This table gives calculated values of the maximum zone-centre phonon frequency without LO shift, refractive index, static permittivity and band gap for 9 crystals that contain cadmium. All calculations were carried out with r2SCAN+D3(BJ) in the unnamed plane-wave code.

| crystal | structure | max. phonon at Γ, no LO shift (cm⁻¹) | long-wavelength refractive index | static relative permittivity | band gap (eV) |
|---|---|---|---|---|---|
| Zn4CdSe4S | Imm2 | 301 | 2.50 | 9 | 1.705 |
| CdCl2 | CdI2 type | 231 | 1.81 | 6 | 4.252 |
| CdP2 | Pna2_1 | 471 | 2.96 | 10 | 1.621 |
| CdCl2 | R-3m | 232 | 1.81 | 6 | 4.160 |
| HfCdO3 | R-3 | 661 | 2.07 | 15 | 3.626 |
| CdCN2 | R-3m | 2052 | 2.04 | 11 | 2.827 |
| CdTiO3 | R3c | 800 | 2.40 | 40 | 3.054 |
| Mg4CdSe4S | Imm2 | 355 | 2.12 | 7 | 2.776 |
| Cd2SiGeN4 | I-4 | 868 | 2.38 | 11 | 1.759 |

CdCl2 (CdI2 type) has the largest band gap in the table, at 4.252 eV, whereas the smallest band gap belongs to CdP2, at 1.621 eV. As the band gap becomes larger, the refractive index mostly becomes lower, with some exceptions. Compare CdTiO3 with Mg4CdSe4S: CdTiO3 has the larger band gap (3.054 eV against 2.776 eV) but the higher refractive index (2.40 against 2.12).